The following table gives 9 crystals of two elements together with their density of states near the Fermi level and mean nearest-neighbour distance, as obtained from RPBE+SOC calculations run in VASP 6.6.1.

```
crystal  structure  DOS within 0.2 eV of the Fermi level (states/eV per atom)  mean nearest-neighbour distance (Å)
TaN        WC type                                                      0.024                                 2.25
NbN        WC type                                                      0.110                                 2.25
HfC      rock salt                                                      0.138                                 2.34
TiC      rock salt                                                      0.149                                 2.18
ZrC      rock salt                                                      0.151                                 2.37
Al3Cu       P4/mmm                                                      0.301                                 2.69
Al3Ag       P4/mmm                                                      0.327                                 2.89
Al3Rh       P4/mmm                                                      0.418                                 2.68
TiAl3       P4/mmm                                                      0.781                                 2.82
```

The density of states near the Fermi level follows the mean nearest-neighbour distance fairly well here. In most pairs of crystals, the one with the larger mean nearest-neighbour distance also has the higher density of states near the Fermi level. One exception is worth pointing out: TaN has a larger mean nearest-neighbour distance than TiC (2.25 Å against 2.18 Å), but its density of states near the Fermi level is lower, 0.024 states/eV per atom compared with 0.149 states/eV per atom. At one end of the range is Al3Ag, whose mean nearest-neighbour distance is largest in the table at 2.89 Å, and at the other end is TiC, whose mean nearest-neighbour distance is smallest, at 2.18 Å. Compare TiC 2.18 Å, ZrC 2.37 Å, HfC 2.34 Å. These crystals differ in one element only, taken from successive periods of the same group, yet the mean nearest-neighbour distance does not move steadily one way.